## Elemental crystals and their calculated density and volume per atom

The following data cover 7 elemental crystals. For each crystal they give the density and volume per atom, calculated with BLYP+D4 in the unnamed plane-wave code.

| crystal | density (g/cm³) | volume per atom (Å³) |
|---|---|---|
| Bi (bcc) | 11.12 | 31.20 |
| Sn (I4_1/amd) | 6.94 | 28.41 |
| Sc (I4/mmm) | 3.15 | 23.71 |
| Ag (bcc) | 10.21 | 17.54 |
| W (fcc) | 18.74 | 16.29 |
| Re (hcp) | 20.71 | 14.93 |
| Ir (hcp) | 22.04 | 14.48 |

The density ranges from 3.15 g/cm³ for Sc to 22.04 g/cm³ for Ir. The data show a tendency for the volume per atom and the density to move in opposite directions. A crystal with a larger volume per atom mostly has a lower density. A counterexample is found in Bi and Sc. With 31.20 Å³ against 23.71 Å³, Bi has the larger volume per atom. With 11.12 g/cm³ against 3.15 g/cm³, its density is still higher than that of Sc. A larger volume per atom lowers density, and a heavier mean atomic mass raises it. For Bi the second effect dominates, with 209.0 u against 45.0 u for Sc. It is therefore denser than Sc.